Overview of mean nearest-neighbour distance, work function and density of states near the Fermi level in films that contain cobalt

Each of the 10 films that contain cobalt in the table was calculated with PBEsol in VASP, and the columns give the resulting mean nearest-neighbour distance, work function and density of states near the Fermi level.

```
crystal          crystal structure                    film  mean nearest-neighbour distance (Å)  work function (eV)  DOS within 0.2 eV of the Fermi level (states/eV per atom)
TiAl2Co(11-20)                 R3m                   8.5 Å                               2.3799                3.58                                                        0.8
Co2Pd(001)                    Immm                  15.8 Å                               2.4735                4.34                                                        1.1
CoNiSbI(11-20)                P3m1                   7.8 Å                               2.4773                4.40                                                        0.9
Co2IrRuSi4(001)                  –  9 Å, Ir at the surface                               2.3326                4.75                                                        0.6
FeCo2Ni(100)                 I-4m2                   7.0 Å                               2.4005                4.77                                                        1.1
CoCuSi2(010)                Pmn2_1                  15.5 Å                               2.2855                4.78                                                        0.4
AlCo2Cu2(110)                 Imm2                   8.3 Å                               2.4148                4.84                                                        0.8
Co2PtRuSi4(001)                  –  9 Å, Pt at the surface                               2.3468                4.87                                                        0.7
CoB(010)                      Cmcm                   7.1 Å                               1.9488                5.16                                                        0.6
CoNiB2(100)                 P2_1/m                  11.1 Å                               1.9182                5.18                                                        0.6
```

Of all entries, CoNiSbI(11-20) has the largest mean nearest-neighbour distance, 2.4773 Å, and CoNiB2(100) the smallest, 1.9182 Å. The density of states near the Fermi level generally follows the mean nearest-neighbour distance: a larger mean nearest-neighbour distance mostly comes with a higher density of states near the Fermi level. Compare CoCuSi2(010) and CoNiB2(100): the mean nearest-neighbour distance is 2.2855 Å for CoCuSi2(010) and 1.9182 Å for CoNiB2(100), yet the density of states near the Fermi level of CoCuSi2(010), 0.4 states/eV per atom, is lower than that of CoNiB2(100), 0.6 states/eV per atom. In mean nearest-neighbour distance, FeCo2Ni(100) and AlCo2Cu2(110) are close, at 2.4005 Å and 2.4148 Å, yet in density of states near the Fermi level they are well apart, at 1.1 states/eV per atom and 0.8 states/eV per atom.